The table below lists the effective electron mass, band gap and effective hole mass of 6 crystals of space group P6_3mc. All values were calculated with PBE+D3(BJ) using CP2K.

```
crystal   electron mass (mₑ)  band gap (eV)  hole mass (mₑ)
ZnHgS2                 0.066           0.39            0.18
ZnTe                   0.088           1.31            0.22
Ga2SeS                 0.155           1.16            0.32
AlGa2As3               0.049           0.66            0.13
AlGa2N3                0.218           2.42            0.55
AlGa2P3                0.331           1.45            0.29
```

If we compare the band gap with the effective electron mass, we see a general tendency for a larger band gap to come with a larger effective electron mass. The tendency is not without exceptions. Compare ZnTe with Ga2SeS: the band gap of ZnTe, 1.31 eV, is larger than the 1.16 eV of Ga2SeS, and yet the effective electron mass of ZnTe, 0.088 mₑ, is smaller than that of Ga2SeS, 0.155 mₑ. It is worth remembering that PBE+D3(BJ) usually gives band gaps smaller than those found by measurement.